This table summarises the band gaps of 7 crystals of space group P1. The values are not measured but were calculated with PBE in ABINIT. The crystal structures had been relaxed beforehand with PBEsol. Of the quantities listed, only the mean atomic mass is independent of the calculations, since it is fixed by the formula. It is generally found that PBE yields band gaps smaller than those measured.

| crystal | mean atomic mass (u) | band gap (eV) |
|---|---|---|
| Pt3Te2Se2S2 | 118.06 | 0.000 |
| YSc2AlN4 | 32.73 | 0.558 |
| YSc2InN4 | 43.71 | 0.786 |
| Si2SnS3O3 | 35.45 | 1.933 |
| TiSi2GeN4O2 | 26.47 | 2.704 |
| SiGe2SnO8 | 35.00 | 3.042 |
| SiO2 | 20.03 | 5.748 |

Crystals with a higher mean atomic mass tend, on the whole, to have a smaller band gap. Si2SnS3O3 departs from this tendency. Its mean atomic mass is higher than that of YSc2AlN4 (35.45 u against 32.73 u), yet its band gap is larger (1.933 eV against 0.558 eV). Separating out the 4 crystals that contain oxygen gives a mean band gap of 3.357 eV for this group and 0.448 eV for the others. The band gap is largest for SiO2, at 5.748 eV, and smallest for Pt3Te2Se2S2, at 0.000 eV.